# Calculated elastic constant C44 and shear modulus, crystals that contain lutetium

Runs in SevenNet with SevenNet-l3i5 gave the elastic constant C44 and shear modulus of the 15 crystals that contain lutetium listed in the table. The mean atomic mass was added from the formula and did not come from the calculations.

```
crystal       structure  mean atomic mass (u)  C44 (GPa)  shear modulus (GPa)
LuS           rock salt                   104       14.6                29.75
LuPd4P2        P4_2/mnm                    95       28.2                23.35
Lu3GaO6             R-3                    69       63.4                67.54
Lu6AlGaO12          R-3                    67       68.3                71.99
Cs2LiLuCl6         R-3m                    66        6.0                 7.61
Lu2GaInO6            R3                    63       63.4                65.42
Li2Lu       cubic Laves                    63       16.7                13.21
Lu2CdSiO6           R-3                    59       44.5                56.01
LaLuYScO6            R3                    54       41.0                56.07
Lu2YF9            P-3m1                    51       25.1                44.61
LuY2ScO6             R3                    49       54.6                66.15
LuTaSi2O8         I-4m2                    45       91.9                97.39
LuAlGa2O6            R3                    44       70.5                74.66
LuNbSi2O8         I-4m2                    38       85.3                90.30
LuScAl2O6          P3m1                    37       30.2                47.91
```

In most cases, a crystal with a higher elastic constant C44 also showed a higher shear modulus. One case ran the other way: LuPd4P2, with the higher elastic constant C44 (28.2 GPa against 14.6 GPa for LuS), had a shear modulus of 23.35 GPa, lower than the 29.75 GPa of LuS. The 10 crystals that contain oxygen had a mean shear modulus of 69.34 GPa. The others had a mean of 23.71 GPa.

Calculations like these do not tell whether a crystal can be made. Some of the crystals listed exist only on paper.